**Calculated net spin moment per atom and work function of films that contain oxygen**

We report the net spin moment per atom and work function of 6 films that contain oxygen, calculated at the RPBE level with SIESTA 5.4.2. The crystal structures had previously been relaxed with PBEsol.

```
crystal,crystal structure,film,net moment per atom (μB),work function (eV)
VO2(100),P4_2/mnm,11.3 Å,0.33,5.56
TiVO4(010),Cmmm,13.0 Å,0.17,5.18
VCr2O6(001),P4_2/mnm,8.6 Å,0.56,4.26
NbVO4(100),I-4m2,5.8 Å,0.25,3.80
Sr2NbRuO6(100),I4/m,11.1 Å,0.10,3.55
TiNbO4(100),I-4m2,5.9 Å,0.04,3.44
```

In broad terms, the work function tends to be larger where the net spin moment per atom is larger. VCr2O6(001) and VO2(100) run counter to this tendency. The net spin moment per atom of VCr2O6(001) (0.56 μB) exceeds that of VO2(100) (0.33 μB), whereas the work function of VCr2O6(001) (4.26 eV) is smaller than that of VO2(100) (5.56 eV). The 3 crystals that contain niobium have a mean net spin moment per atom of 0.13 μB, compared with 0.35 μB for the remainder. The largest net spin moment per atom in the table belongs to VCr2O6(001) (0.56 μB), and the smallest to TiNbO4(100) (0.04 μB).